### Band gap and volume per atom for crystals that contain iodine: calculated values

We computed band gap and volume per atom with WC in ABINIT 10.8.3 for 6 crystals that contain iodine, and the table gives the results. The mean atomic mass column is not a result of the calculations but follows from the formula.

```
crystal         structure  mean atomic mass (u)  band gap (eV)  volume per atom (Å³)
CsPbI3   cubic perovskite                144.16           1.22                 49.52
CsGeI3   cubic perovskite                117.25           0.35                 40.65
RbGeI3   cubic perovskite                107.76           0.31                 40.32
KGeI3    cubic perovskite                 98.49           0.27                 40.02
Cs2PdI6             Fm-3m                125.96           0.00                 38.84
LiI              wurtzite                 66.92           4.30                 32.01
```

Sorting the table by mean atomic mass does not bring the band gap into any clear order. Look at KGeI3 0.27 eV, RbGeI3 0.31 eV, CsGeI3 0.35 eV: a single element moves down its group, and the band gap goes up every time.